### Crystals that contain antimony and their bulk modulus, transverse speed of sound and mean nearest-neighbour distance

Below are bulk modulus, transverse speed of sound and mean nearest-neighbour distance of 9 crystals that contain antimony, calculated with PET-OMat-S using UPET.

| crystal | bulk modulus (GPa) | transverse speed of sound (km/s) | mean nearest-neighbour distance (Å) |
|---|---|---|---|
| Fe4SbAs3S4 (P1) | 152 | 3.953 | 2.26 |
| AlNi2Sb (Pmm2) | 118 | 2.026 | 2.47 |
| Ni3Sn2BiSb (Cm) | 91 | 1.994 | 2.62 |
| CuAuBiSb (P3m1) | 74 | 1.245 | 2.74 |
| Al2SbAs (Pmc2_1) | 58 | 2.872 | 2.54 |
| ScGeSbSe4 (Cmme) | 52 | 2.378 | 2.77 |
| Ga6Sb3As2P (P3m1) | 52 | 2.496 | 2.53 |
| MnSb4 (C2/m) | 37 | 2.133 | 2.60 |
| KNa2Sb (Heusler) | 18 | 1.961 | 3.38 |

The mean nearest-neighbour distance is largest for KNa2Sb and smallest for Fe4SbAs3S4, at 3.38 Å and 2.26 Å respectively. Crystals with a higher transverse speed of sound mostly have a smaller mean nearest-neighbour distance. Compare Al2SbAs with AlNi2Sb. Al2SbAs has the higher transverse speed of sound, 2.872 km/s against 2.026 km/s, and still its mean nearest-neighbour distance of 2.54 Å is larger than the 2.47 Å of AlNi2Sb. Ni3Sn2BiSb and KNa2Sb match closely in transverse speed of sound (1.994 km/s, 1.961 km/s) and still differ clearly in mean nearest-neighbour distance (2.62 Å, 3.38 Å).